Here you will find 16 point defects in crystals that contain tellurium, each with its defect formation energy and gap between filled and empty levels. None of these values are measured. They come from PBE calculations run in Quantum ESPRESSO.

```
crystal	crystal structure	defect	defect formation energy (eV)	gap between filled and empty levels (eV)
Ge2SnTe3	Cm	Ge vacancy (site 2 of 2), cell of 23 atoms	0.490	0.00
Ge2TeS	Cm	H interstitial, cell of 37 atoms	1.221	0.00
Mg2Hg3Te4S	Cm	S-on-Te antisite (site 2 of 4), cell of 30 atoms	-0.143	0.17
GeSb4Te7	P-3m1	Te interstitial, cell of 37 atoms	1.339	0.26
MgCu2SnTe4	I-4	Cu vacancy (site 2 of 2), cell of 31 atoms	0.399	0.00
GeBiSbTe4	–	Te vacancy (next to 3 Bi), sheet, cell of 27 atoms	1.324	0.43
Sn4Te2SeS	P2/m	S-on-Te antisite (site 1 of 2), −1.5% biaxial strain in the (001) plane, cell of 32 atoms	-0.205	0.02
Ge4SnTe4S	R3m	Ge-on-Te antisite (site 1 of 4), cell of 30 atoms	1.657	0.00
Cd2TeS	P-4m2	Te interstitial, cell of 33 atoms	1.324	0.44
GeSb2Te2S2	–	S-on-Te antisite (next to 3 Sb), sheet, cell of 28 atoms	-0.193	0.09
TeSe2	P4_32_12	Se-on-Te antisite, cell of 24 atoms	0.643	0.48
BiSbTe2Se	–	Bi-on-Sb antisite, sheet, cell of 20 atoms	-0.295	0.78
Ge5Te4S	Cm	Te vacancy (site 4 of 4), cell of 29 atoms	2.241	0.08
ZnCdHgTe3	Imm2	Te interstitial, cell of 31 atoms	1.556	0.13
ReTeS	F-43m	S-on-Re antisite, cell of 24 atoms	2.913	0.00
GaTe	–	Te vacancy, sheet, cell of 35 atoms	2.671	0.37
```

On average, the gap between filled and empty levels is 0.43 eV for the 3 crystals that contain selenium, and 0.15 eV for the rest. Knowing the gap between filled and empty levels of a crystal in this table tells you little about its defect formation energy.

All defects are neutral, and their energies refer to atoms exchanged with the pure elements.